The lattice parameter a and band gap of 10 crystals of space group R3m that contain nitrogen appear in the table that follows. They come from calculations with revTPSS, carried out in VASP.

```
crystal     a (Å)  band gap (eV)
TiRuCN     3.0903            0.0
TiVCN      2.9641            0.0
HfTiCN     3.1403            0.0
TiTaCN     3.0795            0.0
TiNbCN     3.0769            0.0
InAlN2     3.3102            0.3
Sc3AlInN5  3.1707            0.9
Y3AlInN5   3.3574            1.0
BaSrIN     4.1081            1.5
BaSrBrN    4.0370            1.6
```

The lattice parameter a and the band gap broadly rise together: the crystals with a larger lattice parameter a are, for the most part, those with a larger band gap. Compare InAlN2 with Sc3AlInN5: InAlN2 has the larger lattice parameter a, 3.3102 Å as against 3.1707 Å, and yet its band gap (0.3 eV) is smaller than that of Sc3AlInN5 (0.9 eV). Of the crystals listed, 5 contain titanium. Their mean band gap is 0.0 eV, against 1.1 eV for the others. Compare HfTiCN and Sc3AlInN5. Their lattice parameters a are nearly equal (3.1403 Å and 3.1707 Å), whereas the band gap is 0.0 eV for the one and 0.9 eV for the other.